This table gives gap between filled and empty levels and maximum atomic spin moment for 11 point defects in crystals that contain silicon. None of these values are measured. They come from r2SCAN calculations carried out in GPAW.

```
crystal,crystal structure,defect,gap between filled and empty levels (eV),max. spin moment of an atom (μB)
HfTi2Si3C6,P31m,16.7% B,0.017,0.221
Si,diamond,"Co-doped, cell of 32 atoms",0.000,0.938
SiC,R3m,"Si vacancy (site 2 of 5), cell of 69 atoms",0.000,0.232
SiGe,zinc blende,"Na-doped, cell of 54 atoms",0.000,0.103
Si5SnC6,P31m,"Fe-doped, cell of 36 atoms",0.000,3.234
Hf2SiGeO8,I-4,"Nb-doped, cell of 24 atoms",1.589,0.776
TiSiC2,P3m1,"Fe-doped, cell of 48 atoms",0.000,3.037
TiSiO4,C2/m,"Ti vacancy, cell of 35 atoms",0.772,0.669
Si5GeN8,I-4,"N vacancy (next to 3 Si), cell of 27 atoms",0.759,0.221
Si5SnN8,Pm,"O-doped, cell of 28 atoms",0.405,0.158
Si2N2O,Cmc2_1,"Al-doped, cell of 30 atoms",0.000,0.086
```

The maximum atomic spin moment ranges from 0.086 μB for Al-doped Si2N2O to 3.234 μB for Fe-doped Si5SnC6. For this set of crystals, the maximum atomic spin moment does not follow the gap between filled and empty levels in any obvious way. The mean maximum atomic spin moment is 1.681 μB for the 4 crystals that contain carbon and 0.422 μB for all others.